Calculated density of states near the Fermi level and work function of films that contain boron

The table below lists the density of states near the Fermi level and work function of 7 films that contain boron. All values were calculated with HSE06 using the unnamed plane-wave code. The crystal structures were relaxed beforehand with r2SCAN, a different method from the one used for these values.

\begin{tabular}{lrrrr}
\hline
crystal & crystal structure & film & DOS within 0.2 eV of the Fermi level (states/eV per atom) & work function (eV) \\
\hline
ZrCoBC(100) & P4/nmm & 8.4 Å & 0.2 & 4.273 \\
VB2(10-11) & P6/mmm & 11.7 Å & 0.2 & 4.502 \\
ZrB2(10-11) & P6/mmm & 10.8 Å & 0.2 & 4.133 \\
TiB2(10-11) & P6/mmm & 10.1 Å & 0.2 & 4.554 \\
AlB2(10-11) & P6/mmm & 6.1 Å & 0.2 & 4.523 \\
HfB2(10-11) & P6/mmm & 10.6 Å & 0.2 & 4.301 \\
MgB2(10-11) & P6/mmm & 10.6 Å & 0.2 & 3.421 \\
\hline
\end{tabular}

The density of states near the Fermi level and the work function seem to vary independently of each other in this table. Among the crystals in the table, TiB2(10-11) has the largest work function (4.554 eV), and MgB2(10-11) has the smallest work function (3.421 eV).